Calculated Debye temperature and minimum direct gap of crystals of space group I4/m

Calculations with PBEsol in the unnamed plane-wave code gave the Debye temperature and minimum direct gap of 9 crystals of space group I4/m, which are listed here.

```
crystal    elastic Debye temperature (K)  minimum direct gap (eV)
ThIn4C4                           335.04                    0.615
Ba2AgSbO6                         324.52                    0.980
Sc4AlN5                           914.61                    1.071
Ba4SrO5                           315.96                    1.984
Ba4CaO5                           322.90                    2.037
Sr5TeSe4                          252.67                    2.258
Ba4PbO5                           285.89                    2.527
ZrO2                              393.64                    4.256
HfO2                              325.25                    4.421
```

Sorting by the minimum direct gap does not bring the Debye temperature into any recognizable order. For the 6 crystals that contain oxygen, the mean Debye temperature is 328.03 K. For the remaining crystals it is 500.77 K.